For 11 crystals that contain antimony, we report the maximum zone-centre phonon frequency without LO shift, elastic constant C12, density and shear modulus as obtained from calculations with MACE-MPA-0, run in MACE 0.3.16.

\begin{tabular}{lrrrrr}
\hline
crystal & structure & max. phonon at Γ, no LO shift (cm⁻¹) & C12 (GPa) & density (g/cm³) & shear modulus (GPa) \\
\hline
TaWSb2 & P-6m2 & 193.44 & 103.4 & 12.430 & 54.0 \\
Mo3Sb2 & R-3m & 162.03 & 70.7 & 9.188 & 30.8 \\
Bi2SbTe2S & P-3m1 & 133.16 & 42.0 & 7.601 & 11.7 \\
PbBiSbO6 & P312 & 587.93 & 96.9 & 7.271 & 36.9 \\
In6Sb5N & P31m & 393.06 & 39.1 & 5.775 & 19.6 \\
GaIn4Sb3As2 & R3m & 203.31 & 32.1 & 5.371 & 19.4 \\
In4SbP2N & R3m & 516.40 & 43.6 & 5.294 & 19.2 \\
Ga3Sb2As & I-4m2 & 222.62 & 18.7 & 5.263 & 26.9 \\
Al2Ga2Sb3As & P-4m2 & 297.73 & 23.8 & 4.651 & 26.4 \\
Al3SbAs2 & P3m1 & 347.22 & 45.4 & 3.866 & 29.3 \\
Na2Li4InSb & R-3m & 278.96 & 14.9 & 3.072 & 17.8 \\
\hline
\end{tabular}

Of all entries, TaWSb2 has the highest elastic constant C12, at 103.4 GPa, while Na2Li4InSb has the lowest elastic constant C12, at 14.9 GPa. In general, the density follows the elastic constant C12: where the elastic constant C12 is higher, the density is usually higher too.

An example that runs the other way is Al3SbAs2, whose elastic constant C12 of 45.4 GPa is higher than the 32.1 GPa of GaIn4Sb3As2, while its density, 3.866 g/cm³, is lower than the 5.371 g/cm³ found for GaIn4Sb3As2. Another case of this kind involves In4SbP2N and In6Sb5N. With 43.6 GPa, the elastic constant C12 of In4SbP2N is higher than the 39.1 GPa found for In6Sb5N, and yet the density of In4SbP2N (5.294 g/cm³) is lower than that of In6Sb5N (5.775 g/cm³).